The surface energy, electron affinity and band gap of films with (100) faces that contain selenium

The following table summarises the surface energy, electron affinity and band gap obtained so far for 10 films with (100) faces that contain selenium. Every value comes from a calculation with PBEsol, run in VASP.

| crystal | crystal structure | film | surface energy (J/m²) | electron affinity (eV) | band gap (eV) |
|---|---|---|---|---|---|
| Pb6TeSe2S3(100) | C2/m | 19.2 Å | 0.438 | 4.181 | 0.2 |
| Sc2GeTe3Se(100) | Imm2 | 14.3 Å | 0.285 | 4.340 | 0.4 |
| MnSeO3(100) | Pnma | 9.0 Å | 0.483 | 4.511 | 0.7 |
| SnPb2Te2Se(100) | Imm2 | 4.4 Å | 0.254 | 3.618 | 0.7 |
| Cd2Hg3Te3Se2(100) | Imm2 | 9.0 Å | 0.207 | 4.361 | 0.7 |
| ZrSe2(100) | Pca2_1 | 13.3 Å | 0.855 | 3.312 | 0.8 |
| GaInSeS(100) | Pmn2_1 | 3.9 Å | 0.232 | 4.505 | 1.1 |
| ZnHg2Te2Se(100) | Imm2 | 4.4 Å | 0.181 | 3.862 | 1.2 |
| Zn2HgSe3(100) | Imm2 | 8.2 Å | 0.307 | 4.286 | 1.3 |
| Zn2TeSe(100) | Pmn2_1 | 6.2 Å | 0.320 | 3.499 | 2.2 |

Of all the entries, ZrSe2(100) shows the highest surface energy, namely 0.855 J/m², and ZnHg2Te2Se(100) the lowest, namely 0.181 J/m². The electron affinity and the surface energy do not appear to be connected in any clear way for these crystals. On average, the surface energy is 0.281 J/m² among the 6 crystals that contain tellurium, compared with 0.469 J/m² among the rest of the table.